## A table of minimum optical phonon frequency, transverse speed of sound and elastic constant C11 for crystals that contain yttrium

The table below lists the minimum optical phonon frequency, transverse speed of sound and elastic constant C11 of 13 crystals that contain yttrium, and every value in it was calculated with HSE06 in the unnamed plane-wave code.

| crystal | min. optical phonon at Γ (cm⁻¹) | transverse speed of sound (km/s) | C11 (GPa) |
|---|---|---|---|
| Y2Se3 (P-3m1) | 74.6 | 1.585 | 80.52 |
| Y3Mg2Zn (P-3m1) | 78.5 | 2.848 | 102.59 |
| Y2S3 (P-3m1) | 91.3 | 2.018 | 102.26 |
| La3YO (Pm-3m) | 95.2 | 2.120 | 75.73 |
| Y3Mg2Al (P-3m1) | 95.9 | 3.127 | 116.05 |
| Y3ZnN (Pm-3m) | 96.0 | 3.542 | 173.93 |
| YTaN2 (P6_3/mmc) | 99.8 | 4.221 | 502.27 |
| Y3CdN (Pm-3m) | 102.2 | 3.420 | 169.41 |
| Y3GaO (Pm-3m) | 105.2 | 2.999 | 161.35 |
| Y3MgN (Pm-3m) | 115.0 | 3.337 | 120.93 |
| Y3MgO (Pm-3m) | 131.7 | 3.407 | 128.93 |
| Y2O3 (P-3m1) | 140.8 | 2.987 | 263.81 |
| Y3AlO (Pm-3m) | 155.5 | 3.297 | 156.06 |

If we sort the table by elastic constant C11, YTaN2 comes out on top with 502.27 GPa, and La3YO sits at the bottom with 75.73 GPa. There is a clear trend between the transverse speed of sound and the elastic constant C11. On the whole, the crystals with a higher transverse speed of sound also show a higher elastic constant C11. An exception can be found in Y3MgO and Y2O3. With 3.407 km/s, Y3MgO has a higher transverse speed of sound than Y2O3 with 2.987 km/s, yet its elastic constant C11 (128.93 GPa) is lower than the elastic constant C11 of Y2O3 (263.81 GPa). The mean elastic constant C11 is 241.63 GPa for the 4 crystals that contain nitrogen and 131.92 GPa for the crystals that remain.